### Surface energy, density of states near the Fermi level and work function of films that contain yttrium

Calculated surface energy, density of states near the Fermi level and work function of 7 films that contain yttrium (PBE, GPAW).

| crystal | crystal structure | film | surface energy (J/m²) | DOS within 0.2 eV of the Fermi level (states/eV per atom) | work function (eV) |
|---|---|---|---|---|---|
| YCoIrSi2(100) | I-4m2 | 4.0 Å | 1.996 | 0.787 | 4.2 |
| YGa2Pt2(100) | I4/mmm | 8.3 Å | 1.263 | 0.540 | 4.1 |
| YMnAs2(100) | P4/nmm | 3.9 Å | 1.097 | 0.536 | 4.1 |
| LiYAlSi2(100) | Imm2 | 6.0 Å | 1.048 | 0.533 | 3.8 |
| YTaGa6(100) | I4mm | 10.0 Å | 1.030 | 0.443 | 3.9 |
| YCd2(11-20) | P6/mmm | 12.4 Å | 1.011 | 0.979 | 4.0 |
| NaYBi(100) | I4/mmm | 9.0 Å | 0.727 | 0.847 | 3.1 |

A higher surface energy tends to go with a larger work function, with some exceptions. LiYAlSi2(100) is an exception: its surface energy is higher than that of YCd2(11-20) (1.048 J/m² against 1.011 J/m²), yet its work function is smaller (3.8 eV against 4.0 eV). The surface energy ranges from 0.727 J/m² for NaYBi(100) to 1.996 J/m² for YCoIrSi2(100).